**Calculated formation energy, minimum direct gap and effective electron mass for crystals that contain barium**

We calculated formation energy, minimum direct gap and effective electron mass for 8 crystals that contain barium with r2SCAN, using VASP 6.6.1, and put the results in the table below. Just to be clear, the mean atomic mass comes from the formula, not from the calculations.

| crystal | structure | formation energy (eV/atom) | minimum direct gap (eV) | electron mass (mₑ) | mean atomic mass (u) |
|---|---|---|---|---|---|
| Ba3P4 | Fdd2 | -1.167 | 0.7 | 0.750 | 76.56 |
| BaSrCa2Sb2O | I4mm | -1.900 | 1.0 | 0.205 | 80.66 |
| BaSrPt2O6 | P-6m2 | -1.675 | 2.3 | 0.938 | 71.11 |
| Ba2SrTi3O9 | Cmmm | -3.463 | 2.4 | 0.628 | 43.32 |
| Ba3ZrTi2O9 | Cmmm | -3.510 | 2.6 | 0.689 | 49.53 |
| Ba2BiSbO6 | R-3 | -2.294 | 3.3 | 0.357 | 70.14 |
| BaZr2PbO6 | Pmm2 | -3.200 | 4.1 | 0.714 | 62.30 |
| Cs2Ba2Br3Cl3 | Pmm2 | -2.478 | 4.8 | 0.449 | 88.65 |

BaSrPt2O6 has the largest effective electron mass here, 0.938 mₑ. At the other end is BaSrCa2Sb2O, with 0.205 mₑ. Between minimum direct gap and effective electron mass there's no clear relation in this table.

Not all of these crystals are known to be makeable. Some exist only on paper, and calculations like these don't settle the question.